This table lists the substitution energy and density of states near the Fermi level of 10 point defects in crystals that contain lithium, calculated with PBEsol in GPAW 26.7.0.

| crystal | crystal structure | defect | substitution energy (eV) | DOS within 0.4 eV of the Fermi level (states/eV per atom) |
|---|---|---|---|---|
| LiC6 | P6/mmm | Mg-doped, −3% biaxial strain in the (0001) plane, cell of 42 atoms | 2.13 | 0.162 |
| LiFeAs | P4/nmm | In-doped, cell of 24 atoms | 1.37 | 0.615 |
| LiAl | I4_1/amd | Ga-doped, −0.75% biaxial strain in the (001) plane, cell of 32 atoms | 0.66 | 0.201 |
| Li3Mg2 | P3m1 | Cu-doped, cell of 40 atoms | 0.53 | 0.440 |
| Li4In2CoCu | R3m | Ni-doped, cell of 32 atoms | 0.36 | 0.540 |
| Li2GaAu | F-43m | Al-doped, cell of 32 atoms | 0.02 | 0.304 |
| Li3Ga2Ag3 | P-6m2 | Cd-doped, cell of 24 atoms | -0.01 | 0.339 |
| Li3Ag | P6_3/mmc | Mg-doped, cell of 24 atoms | -0.20 | 0.337 |
| Li3Mg3Ag2 | Amm2 | In-doped, cell of 32 atoms | -0.32 | 0.361 |
| Li | hcp | Cd-doped, cell of 48 atoms | -0.68 | 0.459 |

Knowing the density of states near the Fermi level of a crystal here doesn't tell you much about its substitution energy. At 0.615 states/eV per atom, the density of states near the Fermi level of In-doped LiFeAs is the highest density of states near the Fermi level here. The lowest density of states near the Fermi level is that of Mg-doped LiC6, at 0.162 states/eV per atom.

Each defect is neutral, and its energy assumes atoms are exchanged with the pure elements.